## Shear modulus, elastic constant C12 and band gap for a set of crystals of space group Fd-3m

Calculated shear modulus, elastic constant C12 and band gap are given for 11 crystals of space group Fd-3m. The calculations used PBEsol and were run in the unnamed code.

```
crystal   shear modulus (GPa)  C12 (GPa)  band gap (eV)
RbIn                      8.2          9            0.0
CsIn                     10.6          9            0.0
LiAl                     35.0         38            0.0
Sr2NF                    38.0         39            1.4
In3Te4                    6.2         41            0.0
Sn2Sb2O7                 74.2        114            2.0
La2Zr2O7                 87.8        114            3.9
Ti2C                     83.8        118            0.0
Lu2Ge2O7                123.6        122            3.3
Ti2Sb2O7                 77.9        122            1.9
Ni3O4                    59.3        193            0.0
```

For the 5 crystals in the table that contain oxygen, the elastic constant C12 averages 133 GPa. The remaining crystals average 42 GPa. The elastic constant C12 and the shear modulus broadly rise together: a higher elastic constant C12 usually comes with a higher shear modulus. Ni3O4 and La2Zr2O7 do not follow this tendency. Ni3O4 has the higher elastic constant C12 (193 GPa against 114 GPa), but its shear modulus (59.3 GPa) is lower than that of La2Zr2O7 (87.8 GPa).